# Work function and density of states near the Fermi level for a set of films with (001) faces

Using SIESTA with PBEsol, the work function and density of states near the Fermi level were calculated for 17 films with (001) faces, and the table below gives the values. Relaxed structures were taken from a prior step with PBE.

```
crystal        crystal structure    film  work function (eV)  DOS within 0.2 eV of the Fermi level (states/eV per atom)
Ti2NbN3(001)              I4/mmm  19.4 Å               3.178                                                       0.44
TiTa2C3(001)                Immm  18.8 Å               3.827                                                       0.33
Pd(001)                      fcc  13.8 Å               5.138                                                       2.27
NiSi(001)                  P2_13   9.0 Å               4.708                                                       0.34
ZrNi(001)                   Cmcm  10.2 Å               3.342                                                       0.87
CuAgSn(001)               I4/mmm  19.2 Å               4.324                                                       0.32
AlPt(001)                  P2_13   4.9 Å               4.667                                                       0.41
ZrN(001)               rock salt  11.5 Å               2.242                                                       0.33
Ni3Pd2(001)                 C2/m  10.9 Å               4.650                                                       1.67
ScSb(001)              rock salt  14.7 Å               4.182                                                       0.18
TaNb2C3(001)                Immm   4.8 Å               3.875                                                       0.60
Ta2NbSi6(001)               C222  19.8 Å               4.152                                                       0.58
Al2Cu3(001)                 C2/m   4.3 Å               4.225                                                       0.44
Ta2NbC3(001)              I4/mmm  13.5 Å               3.729                                                       0.30
TiSi2(001)                  Cmcm   8.9 Å               4.404                                                       0.36
CrMoSiGe(001)               P2_1   4.8 Å               4.470                                                       0.72
ZrTi2N3(001)                Immm   4.6 Å               3.371                                                       0.53
```

Pd(001) has the largest work function in the table, 5.138 eV, and ZrN(001) the smallest work function, 2.242 eV. Within this set, the density of states near the Fermi level and the work function do not follow each other in any clear way.